### A table of manganese-doped crystals that contain sulfur with their maximum gap near the Fermi level, maximum atomic spin moment and distance to the site's neighbours

The table lists 6 manganese-doped crystals that contain sulfur with their maximum gap near the Fermi level, maximum atomic spin moment and distance to the site's neighbours. All values were calculated with PBEsol in the unnamed code.

<table>
<tr><th>crystal</th><th>crystal structure</th><th>defect</th><th>max. gap near the Fermi level (eV)</th><th>max. spin moment of an atom (μB)</th><th>mean distance to neighbours (Å)</th></tr>
<tr><td>ZnS</td><td>P6_3mc</td><td>Mn-doped, cell of 36 atoms</td><td>1.5</td><td>4.088</td><td>2.3537</td></tr>
<tr><td>MgZnCd2S4</td><td>P3m1</td><td>Mn-doped, cell of 32 atoms</td><td>1.2</td><td>4.020</td><td>2.4156</td></tr>
<tr><td>ZnCdSeS</td><td>Pmm2</td><td>Mn-doped, +0.75% biaxial strain in the (100) plane, cell of 32 atoms</td><td>0.7</td><td>3.989</td><td>2.4410</td></tr>
<tr><td>Zn2CdHgS4</td><td>P3m1</td><td>Mn-doped, cell of 32 atoms</td><td>0.6</td><td>3.973</td><td>2.3911</td></tr>
<tr><td>Cu2AgPS4</td><td>I-42m</td><td>Mn-doped, cell of 32 atoms</td><td>0.4</td><td>3.316</td><td>2.2767</td></tr>
<tr><td>CuSbS2</td><td>Pnma</td><td>Mn-doped, cell of 32 atoms</td><td>0.2</td><td>3.525</td><td>2.3200</td></tr>
</table>

Here maximum gap near the Fermi level and maximum atomic spin moment mostly rise together. A larger maximum gap near the Fermi level usually comes with a larger maximum atomic spin moment. Mn-doped Cu2AgPS4 is an exception. Its maximum gap near the Fermi level is larger than that of Mn-doped CuSbS2 (0.4 eV against 0.2 eV). Yet its maximum atomic spin moment is smaller: 3.316 μB against 3.525 μB.